A table of band gap on the k-point mesh and net spin moment per atom for crystals of space group C2/m that contain oxygen

The following table gives calculated values for the band gap on the k-point mesh and net spin moment per atom of 10 crystals of space group C2/m that contain oxygen. The calculations were carried out in VASP with r2SCAN. All structures had been relaxed beforehand, using PBE+U. A gap below 0.1 eV counts as zero. Only the mean atomic mass is not a calculated quantity here, as it follows from the formula.

| crystal | gap on the k-point mesh (eV) | net moment per atom (μB) | mean atomic mass (u) |
|---|---|---|---|
| Cr2Si2O7 | 2.65 | 0.00 | 24.7 |
| Ti2Ni2O7 | 0.32 | 0.00 | 29.6 |
| FePbPO5 | 1.55 | 0.00 | 46.8 |
| KLiCoO2 | 1.60 | 0.00 | 27.4 |
| Cs2Na2VO4 | 1.58 | 0.11 | 47.4 |
| Y2Mn3Sb3O14 | 0.83 | 0.18 | 42.4 |
| CsNi2P6O18 | 0.00 | 0.19 | 26.8 |
| Mn4Co3O8 | 0.79 | 0.33 | 35.0 |
| Li3CoNi4O8 | 0.00 | 0.38 | 27.7 |
| Mn4Pb2O9F2 | 0.00 | 0.71 | 48.0 |

In most cases, a crystal whose band gap on the k-point mesh is larger has a net spin moment per atom that is smaller. Not every crystal fits this picture. For Cs2Na2VO4 the band gap on the k-point mesh is 1.58 eV, which is larger than the 0.32 eV of Ti2Ni2O7, but for Ti2Ni2O7 the net spin moment per atom is 0.00 μB, and that of Cs2Na2VO4, 0.11 μB, is larger. If we separate the 3 crystals that contain nickel from the rest, we find an average band gap on the k-point mesh of 0.11 eV for this group and 1.29 eV for the remaining crystals.